**Single layers: minimum direct gap, ionisation energy and electron affinity**

The table lists the minimum direct gap, ionisation energy and electron affinity of 9 single layers. All values were calculated with PBEsol in ABINIT. The crystal structures were relaxed beforehand with PBE.

```
crystal,minimum direct gap (eV),ionisation energy (eV),electron affinity (eV)
InS,1.675,6.359,4.77
InSe,1.408,5.963,4.63
AgPb4ClO4,2.936,5.712,2.84
CuCl,1.465,5.651,4.19
Bi2Te3,1.143,5.348,4.33
CuBr,1.506,5.261,3.76
WMoSe4,1.470,5.258,3.79
InBr,2.345,5.101,2.77
CuI,2.043,4.796,2.75
```

The electron affinity of InS is the largest in this set, at 4.77 eV. At the other end, CuI has an electron affinity of 2.75 eV. Sorting by electron affinity roughly sorts the crystals by ionisation energy as well. Where the electron affinity is larger, the ionisation energy is usually higher. An example against the trend is Bi2Te3. Its electron affinity of 4.33 eV exceeds the 2.84 eV of AgPb4ClO4. Its ionisation energy of 5.348 eV is nonetheless lower than that of AgPb4ClO4, which is 5.712 eV.